## Crystals of space group R3: formation energy, density, mean nearest-neighbour distance and minimum direct gap

The table gives formation energy, density, mean nearest-neighbour distance and minimum direct gap of 12 crystals of space group R3. These are calculated values, obtained with r2SCAN in the unnamed code.

<table>
<tr><th>crystal</th><th>formation energy (eV/atom)</th><th>density (g/cm³)</th><th>mean nearest-neighbour distance (Å)</th><th>minimum direct gap (eV)</th></tr>
<tr><td>ScAlBi2O6</td><td>-2.2344</td><td>7.439</td><td>2.0313</td><td>2.15</td></tr>
<tr><td>YGaIn2O6</td><td>-2.3612</td><td>6.569</td><td>2.0556</td><td>3.02</td></tr>
<tr><td>YAlIn2O6</td><td>-2.6406</td><td>6.225</td><td>2.0033</td><td>3.40</td></tr>
<tr><td>LiNbAgSbO6</td><td>-1.9210</td><td>6.218</td><td>2.0117</td><td>2.24</td></tr>
<tr><td>Ge3Sn3N8</td><td>0.1273</td><td>6.205</td><td>1.8890</td><td>1.05</td></tr>
<tr><td>Na2Ta2S3O3</td><td>-1.8368</td><td>5.620</td><td>2.1806</td><td>1.65</td></tr>
<tr><td>Zn6Se5S</td><td>-0.8641</td><td>5.107</td><td>2.4044</td><td>2.02</td></tr>
<tr><td>AlGaO3</td><td>-2.6095</td><td>5.084</td><td>1.8746</td><td>4.94</td></tr>
<tr><td>Mg2SiGeSe6</td><td>-0.6478</td><td>4.726</td><td>2.5156</td><td>0.84</td></tr>
<tr><td>YAl3O6</td><td>-3.3678</td><td>4.599</td><td>1.9031</td><td>5.89</td></tr>
<tr><td>Ge3Sn3P8</td><td>0.1936</td><td>4.306</td><td>2.3950</td><td>0.30</td></tr>
<tr><td>Si11C</td><td>0.0962</td><td>2.451</td><td>2.1631</td><td>0.91</td></tr>
</table>

Sorting by minimum direct gap roughly reverses the order by formation energy. A larger minimum direct gap mostly means a lower formation energy. The trend fails for Ge3Sn3N8 and Mg2SiGeSe6. Of the two, Ge3Sn3N8 has the larger minimum direct gap, at 1.05 eV against 0.84 eV. Yet its formation energy of 0.1273 eV/atom is higher than the -0.6478 eV/atom of Mg2SiGeSe6. Mean minimum direct gap: 4.09 eV for the 4 crystals that contain aluminium, 1.50 eV for the rest.